## On the interlayer binding energy, electron affinity, mean nearest-neighbour distance and ionisation energy of sheets that contain selenium

The following table holds the interlayer binding energy, electron affinity, mean nearest-neighbour distance and ionisation energy of 8 sheets that contain selenium. Each value was obtained from a PBE+D3(BJ) calculation in GPAW.

| crystal | form | binding energy of the two layers (J/m²) | electron affinity (eV) | mean nearest-neighbour distance (Å) | ionisation energy (eV) |
|---|---|---|---|---|---|
| WSe2 | turned 180°, Se over Se | 0.38 | 3.597 | 2.536 | 5.07 |
| SnSe2 | parallel, Se over Se | 0.21 | 5.217 | 2.723 | 5.93 |
| Bi2Se2S | parallel, Se over Se | 0.22 | 4.991 | 2.873 | 5.70 |
| BiSbTeSe2 | turned 180°, Se over Sb | 0.39 | 4.671 | 2.897 | 5.28 |
| GaSe | turned 180°, Se over Ga | 0.29 | 3.964 | 2.468 | 5.49 |
| TiSe2 | parallel, Se over Se | 0.36 | 5.652 | 2.545 | 5.95 |
| Y2Te2Se | parallel, Te over Y | 0.33 | 4.991 | 2.960 | 5.66 |
| HfSe2 | turned 180°, Se over a hollow | 0.43 | 5.539 | 2.690 | 6.05 |

Within this set, knowing the mean nearest-neighbour distance of a crystal says little about its electron affinity. At 2.960 Å, the mean nearest-neighbour distance of Y2Te2Se is the largest in the table. At the other end stands GaSe, with 2.468 Å.